## Calculated distance to the site's neighbours, maximum gap near the Fermi level and substitution energy of molybdenum-doped crystals

The table below summarises the distance to the site's neighbours, maximum gap near the Fermi level and substitution energy of 9 molybdenum-doped crystals. All values were obtained from PBEsol calculations performed in VASP.

| crystal | crystal structure | defect | mean distance to neighbours (Å) | max. gap near the Fermi level (eV) | substitution energy (eV) |
|---|---|---|---|---|---|
| Sr3V2O8 | R-3m | Mo-doped, cell of 26 atoms | 1.806 | 3.5 | 3.12 |
| CaZrTa2O8 | C2 | Mo-doped, cell of 24 atoms | 1.877 | 2.2 | 3.53 |
| YTaO4 | C2/c | Mo-doped, cell of 24 atoms | 1.879 | 2.5 | 3.65 |
| Ba2ZnWO6 | Fm-3m | Mo-doped, cell of 40 atoms | 1.923 | 2.6 | 0.87 |
| LiTa2AgO6 | R3 | Mo-doped, cell of 40 atoms | 1.952 | 1.2 | 3.74 |
| Li2TaSbO6 | R3 | Mo-doped, cell of 40 atoms | 1.958 | 2.3 | 3.90 |
| CdSb2O6 | P-31m | Mo-doped, cell of 27 atoms | 1.959 | 1.8 | -0.90 |
| TaBO4 | I4_1/amd | Mo-doped, cell of 36 atoms | 2.054 | 1.8 | 4.24 |
| GaInO3 | R32 | Mo-doped, cell of 40 atoms | 2.102 | 1.8 | 0.91 |

- In broad terms, the distance to the site's neighbours tends to be smaller where the maximum gap near the Fermi level is larger.
- One exception is Mo-doped Ba2ZnWO6 relative to Mo-doped CaZrTa2O8. The maximum gap near the Fermi level is 2.6 eV for Mo-doped Ba2ZnWO6 and 2.2 eV for Mo-doped CaZrTa2O8, but the distance to the site's neighbours of Mo-doped Ba2ZnWO6, 1.923 Å, is larger than the 1.877 Å of Mo-doped CaZrTa2O8.
- Values of the maximum gap near the Fermi level range from 1.2 eV for Mo-doped LiTa2AgO6 to 3.5 eV for Mo-doped Sr3V2O8.

Only neutral defects are considered, and their energies correspond to atoms being exchanged with the pure elements.